Table of Young's modulus, volume per atom and elastic constant C13 for crystals that contain oxygen

The table below lists Young's modulus, volume per atom and elastic constant C13 for 12 crystals that contain oxygen. All values were calculated at the AM05 level with SIESTA 5.4.2.

| crystal | structure | Young's modulus (GPa) | volume per atom (Å³) | C13 (GPa) |
|---|---|---|---|---|
| Rb3K3Ag2O2 | P-4m2 | 27.6 | 32.4 | 8.37 |
| Rb3K3Cu2O2 | P-4m2 | 30.9 | 31.6 | 8.98 |
| BBiO4 | I-4 | 33.5 | 13.7 | 28.16 |
| Ga2CdO4 | I-4 | 65.9 | 14.5 | 61.65 |
| Bi2SeO2 | I4/mmm | 93.2 | 18.9 | 45.66 |
| LiNbO3 | R3c | 157.4 | 10.7 | 62.63 |
| BaTiO3 | R3m | 171.3 | 12.9 | 38.37 |
| NiO | R-3m | 201.9 | 8.7 | 187.67 |
| ZrO2 | P4_2/nmc | 211.6 | 11.2 | 73.97 |
| AlInO3 | R3m | 223.8 | 11.1 | 121.84 |
| TiSiO4 | I-4m2 | 240.0 | 10.1 | 146.53 |
| HfO2 | rutile | 277.1 | 12.4 | 155.75 |

A higher elastic constant C13 mostly goes with a higher Young's modulus in this set. The tendency does not hold for Ga2CdO4 compared with BaTiO3. With a higher elastic constant C13 (61.65 GPa, against 38.37 GPa for BaTiO3), Ga2CdO4 has a lower Young's modulus, 65.9 GPa against 171.3 GPa. The same inconsistency appears for NiO relative to AlInO3. NiO has the higher elastic constant C13 (187.67 GPa vs. 121.84 GPa), whereas its Young's modulus is lower (201.9 GPa vs. 223.8 GPa). NiO has the highest elastic constant C13 in this set (187.67 GPa). The lowest value is that of Rb3K3Ag2O2 (8.37 GPa).